For this table we took 12 crystals of two elements and ran PBE calculations in GPAW 26.7.0 to get their net spin moments per atom. All the crystal structures had been relaxed beforehand with PBEsol, and those were the structures the calculations used. We did not compute the mean atomic mass. We just read it off the chemical formula.

```json
[
  {"crystal": "MnP4", "structure": "I4/mmm", "net moment per atom (μB)": 0.31, "mean atomic mass (u)": 35.8},
  {"crystal": "YFe5", "structure": "P6/mmm", "net moment per atom (μB)": 1.47, "mean atomic mass (u)": 61.4},
  {"crystal": "MnAs", "structure": "NiAs type", "net moment per atom (μB)": 1.25, "mean atomic mass (u)": 64.9},
  {"crystal": "VSe", "structure": "Cmcm", "net moment per atom (μB)": 0.00, "mean atomic mass (u)": 65.0},
  {"crystal": "Ni4Rh", "structure": "Immm", "net moment per atom (μB)": 0.66, "mean atomic mass (u)": 67.5},
  {"crystal": "Co3Rh", "structure": "P-6m2", "net moment per atom (μB)": 0.00, "mean atomic mass (u)": 69.9},
  {"crystal": "Cu2Ru", "structure": "antifluorite", "net moment per atom (μB)": 0.57, "mean atomic mass (u)": 76.1},
  {"crystal": "In2Fe3", "structure": "R-3m", "net moment per atom (μB)": 1.19, "mean atomic mass (u)": 79.4},
  {"crystal": "CrTe", "structure": "NiAs type", "net moment per atom (μB)": 1.71, "mean atomic mass (u)": 89.8},
  {"crystal": "CrSb2", "structure": "Pnn2", "net moment per atom (μB)": 0.00, "mean atomic mass (u)": 98.5},
  {"crystal": "CoIr", "structure": "WC type", "net moment per atom (μB)": 0.88, "mean atomic mass (u)": 125.6},
  {"crystal": "CoIr", "structure": "P-6m2", "net moment per atom (μB)": 0.83, "mean atomic mass (u)": 125.6}
]
```

Knowing the mean atomic mass of a crystal in this set told us little about its net spin moment per atom. The mean atomic mass alone did not settle the net spin moment per atom. MnAs at 64.9 u and VSe at 65.0 u were close in mean atomic mass, yet their net spin moments per atom were 1.25 μB and 0.00 μB.